We consider 6 crystals of space group Immm. Their mean nearest-neighbour distance, entropy at 298 K, Poisson's ratio and longitudinal speed of sound were computed in VASP at the PBEsol level and are listed below.

| crystal | mean nearest-neighbour distance (Å) | entropy at 298 K (J/(K·mol of atoms)) | Poisson's ratio | longitudinal speed of sound (km/s) |
|---|---|---|---|---|
| TiTa2C3 | 2.1866 | 18.10 | 0.212 | 7.326 |
| Al8Ru3Os | 2.5845 | 22.37 | 0.207 | 7.138 |
| Al8RuOs3 | 2.5948 | 22.73 | 0.204 | 6.610 |
| Ca3Al2Si2 | 2.7619 | 29.55 | 0.214 | 6.665 |
| VPd2 | 2.6622 | 31.96 | 0.319 | 5.721 |
| NbPd2 | 2.7761 | 33.91 | 0.325 | 5.538 |

The mean nearest-neighbour distance reaches its maximum for NbPd2 and its minimum for TiTa2C3. The two values are 2.7761 Å and 2.1866 Å. The entropy at 298 K and the mean nearest-neighbour distance tend to rise together. Where the entropy at 298 K is higher, the mean nearest-neighbour distance is mostly larger too. Not every pair follows this. VPd2 has an entropy at 298 K of 31.96 J/(K·mol of atoms), and Ca3Al2Si2 one of 29.55 J/(K·mol of atoms). The mean nearest-neighbour distance of VPd2 is smaller, however, at 2.6622 Å compared with 2.7619 Å.